This table holds calculated mean nearest-neighbour distance and density for 9 crystals that contain cobalt. The method was LDA, and the program CP2K. Unlike the other columns, the mean atomic mass was not calculated but derived from the formula.

| crystal | mean nearest-neighbour distance (Å) | mean atomic mass (u) | density (g/cm³) |
|---|---|---|---|
| CoHS2 (Cmcm) | 1.909 | 31.02 | 3.922 |
| CoNi3Si8 (R-3m) | 2.276 | 38.31 | 5.107 |
| CoNiSi4 (Pmmn) | 2.273 | 38.33 | 5.163 |
| Co3NiSi8 (Cmmm) | 2.277 | 38.35 | 5.191 |
| Co2MoB4 (Immm) | 1.907 | 36.72 | 7.755 |
| CoNi3Ge8 (P4/mmm) | 2.409 | 68.00 | 7.771 |
| CoCuSb4 (Fdd2) | 2.510 | 101.59 | 8.037 |
| Ti4Co7Ge6 (Im-3m) | 2.409 | 61.16 | 8.239 |
| Co2SiGe (P2_1) | 2.297 | 54.65 | 8.302 |

- Among these crystals the density is highest for Co2SiGe (8.302 g/cm³) and lowest for CoHS2 (3.922 g/cm³).
- In general, the density is higher where the mean atomic mass is higher.
- CoNiSi4 and Co2MoB4 do not follow the tendency. The mean atomic mass is 38.33 u for CoNiSi4 and 36.72 u for Co2MoB4, so higher for CoNiSi4, while the density of CoNiSi4 (5.163 g/cm³) is lower than that of Co2MoB4 (7.755 g/cm³).
- That CoNiSi4 is less dense than Co2MoB4, while having the heavier atoms, is explained by the space those atoms occupy. The volume per atom is 12.3 Å³, compared with 7.9 Å³ in Co2MoB4, and this outweighs the difference in mass.
- Of the crystals listed, 3 contain germanium. Their mean density is 8.104 g/cm³, while that of the others is 5.862 g/cm³.

Volumes from LDA tend to fall slightly below measured values, which makes the densities slightly high.